Calculations with PET-OMat-S+D3(BJ) in UPET gave the formation energy, volume per atom and shear modulus of 13 crystals of space group Cm that contain selenium, which are listed in the table.

```
crystal,formation energy (eV/atom),volume per atom (Å³),shear modulus (GPa)
WMo3Se2S6,-0.9114,18.1,35.91
WMo2Te3Se3,-0.4042,21.8,35.99
Al2TeSe,-0.4488,27.6,16.03
Mo2TeSeS2,-0.7285,19.4,39.22
ZrHf2Se2S4,-1.5736,22.6,27.07
InBi2SbTe3Se3,-0.2892,29.7,17.11
Ga8Te2Se3S3,-0.5234,24.8,15.87
Pt2Sn2SeS7,-0.4997,20.9,22.38
Al8Te2Se3S3,-0.6202,24.8,12.82
Sc2BiSbTe2Se4,-0.9404,26.5,24.07
In8Te2Se3S3,-0.4591,29.8,12.29
Al3Ga2InSe4S2,-0.6543,24.3,17.24
AlGa2In3Se3S3,-0.5837,25.2,18.45
```

The volume per atom mostly fell as the shear modulus rose across the table. Against this, InBi2SbTe3Se3 had a higher shear modulus than Al8Te2Se3S3 (17.11 GPa and 12.82 GPa), while its volume per atom was larger (29.7 Å³ and 24.8 Å³). The 3 crystals that contain molybdenum had a mean shear modulus of 37.04 GPa. The others had a mean of 18.33 GPa. Down one group of the periodic table, the shear modulus changed without a steady trend: Al8Te2Se3S3 12.82 GPa, Ga8Te2Se3S3 15.87 GPa, In8Te2Se3S3 12.29 GPa.